We calculate the mean nearest-neighbour distance and band gap of 10 crystals that contain arsenic with mBEEF, using VASP 6.6.1, and collect the values in the table below. The mean atomic mass is given by the formula and is not a calculated result.

\begin{tabular}{lrrr}
\hline
crystal & mean nearest-neighbour distance (Å) & band gap (eV) & mean atomic mass (u) \\
\hline
SrCa2As2 (P-3m1) & 3.0059 & 2.1 & 63.5 \\
Al2In4As5P (P3m1) & 2.5237 & 0.8 & 76.6 \\
TiRhAs (half-Heusler) & 2.5206 & 1.1 & 75.2 \\
SiPbAs2 (I-42d) & 2.5132 & 0.0 & 96.3 \\
SiSnAs2 (I-42d) & 2.4918 & 0.0 & 74.2 \\
GaAlAs2 (R3m) & 2.4541 & 1.3 & 61.6 \\
Ga3AlAs4 (P-43m) & 2.4411 & 1.4 & 67.0 \\
Al2GaAsP2 (Imm2) & 2.3880 & 2.0 & 43.4 \\
Cu3AsS4 (P-43m) & 2.2827 & 0.0 & 49.2 \\
InAsF6 (R-3) & 1.9016 & 4.0 & 38.0 \\
\hline
\end{tabular}

The table shows a general tendency for the mean atomic mass to increase along with the mean nearest-neighbour distance, although not in every case. An exception is SrCa2As2: its mean nearest-neighbour distance of 3.0059 Å is larger than that of SiPbAs2 (2.5132 Å), while its mean atomic mass of 63.5 u is lower than that of SiPbAs2 (96.3 u). SrCa2As2 has the largest mean nearest-neighbour distance in the table, 3.0059 Å, and InAsF6 has the smallest, 1.9016 Å.